Results for crystals of space group P2_1/c that contain tellurium: band gap, volume per atom and density

Below you will find band gap, volume per atom and density of 10 crystals of space group P2_1/c that contain tellurium. The numbers come from PBEsol calculations run in VASP. Keep in mind that the mean atomic mass is taken from the formula rather than calculated.

| crystal | mean atomic mass (u) | band gap (eV) | volume per atom (Å³) | density (g/cm³) |
|---|---|---|---|---|
| SnTe2O6 | 52.2 | 3.807 | 17.38 | 5.0 |
| K2TeCl6 | 46.5 | 2.772 | 29.49 | 2.6 |
| BaPTe3 | 110.2 | 0.960 | 33.41 | 5.5 |
| RuSbTe | 116.8 | 0.678 | 21.74 | 8.9 |
| VTeO4 | 40.4 | 0.149 | 12.27 | 5.5 |
| MgPdTe4 | 106.9 | 0.000 | 26.35 | 6.7 |
| CoCuTe4 | 105.5 | 0.000 | 21.44 | 8.2 |
| MgNiTe4 | 98.9 | 0.000 | 24.74 | 6.6 |
| CoAgTe4 | 112.9 | 0.000 | 23.13 | 8.1 |
| Pt5Te4 | 165.1 | 0.000 | 21.31 | 12.9 |

We could not find any clear link between density and volume per atom in these results. Density is the mean atomic mass divided by the volume per atom. With mass in u and volume in Å³, multiply by 1.6605 to get g/cm³. The volume per atom is largest for BaPTe3, at 33.41 Å³, and smallest for VTeO4, at 12.27 Å³.